Using MS0 in VASP 6.6.1, I worked out the volume per atom, density of states near the Fermi level, band gap and formation energy for 8 crystals of four elements, and these calculated values make up the table below.

```
crystal      structure  volume per atom (Å³)  DOS within 0.2 eV of the Fermi level (states/eV per atom)  band gap (eV)  formation energy (eV/atom)
NbWSiC            Pmm2                13.483                                                      0.419           0.00                        0.10
WMoSiC            Pmm2                12.809                                                      0.451           0.00                        0.23
CsZn4Sb2As      P4/mmm                26.481                                                      0.128           0.00                       -0.19
Ga2In2AsN3         R3m                16.153                                                      0.069           0.00                       -0.03
VWSiC             Pmm2                12.386                                                      0.487           0.00                        0.07
ZrPbPI             R3m                30.345                                                      0.570           0.00                       -0.50
Ga2In2Sb3As        R3m                30.378                                                      0.058           0.00                       -0.12
CsZn4Bi2As      P4/mmm                27.349                                                      0.273           0.00                       -0.11
```

The data suggest that the formation energy tends to decrease as the volume per atom increases, even if not every crystal follows this. One exception concerns NbWSiC and VWSiC. The volume per atom is larger for NbWSiC (13.483 Å³) than for VWSiC (12.386 Å³), while the formation energy of NbWSiC, at 0.10 eV/atom, is higher than that of VWSiC, at 0.07 eV/atom. For the 3 crystals that contain carbon, the average volume per atom comes to 12.893 Å³, against 26.141 Å³ for the remaining crystals.